# Density of states near the Fermi level and change in volume per atom of point defects in crystals that contain platinum

Below are density of states near the Fermi level and change in volume per atom of 11 point defects in crystals that contain platinum. All values come from PBEsol calculations in VASP.

\begin{tabular}{lrrrr}
\hline
crystal & crystal structure & defect & DOS within 0.4 eV of the Fermi level (states/eV per atom) & change in volume (\%) \\
\hline
Li6PtPb2 & P-62m & Sb-doped, cell of 27 atoms & 0.3 & -0.03 \\
Ti3PtSi4 & Pm & 6.25\% Al & 0.6 & 0.53 \\
PtTeSe & P2\_1/m & 12.5\% P & 0.3 & -1.95 \\
ZrTi2PtSi4 & Pm & Ge-doped, cell of 32 atoms & 0.6 & 0.54 \\
Co2Pt & CdI2 type & 11.1\% Cu & 1.0 & -1.21 \\
Pt3Ru5 & P-6m2 & 8.33\% Au & 1.0 & 0.40 \\
Al2CuPt & P4/mmm & 12.5\% Ir & 0.3 & -0.35 \\
PtIr3 & Pmmn & 25\% Au & 1.1 & 0.75 \\
Pt5Rh3 & I4/mmm & Ag-doped, cell of 32 atoms & 1.5 & 0.25 \\
PtIr & R-3m & Ag-doped, cell of 32 atoms & 1.3 & 0.22 \\
Cu4Ag3Pt & Pmm2 & 12.5\% Pd & 0.3 & 1.60 \\
\hline
\end{tabular}

Across these crystals, the density of states near the Fermi level gives no clear indication of the change in volume per atom.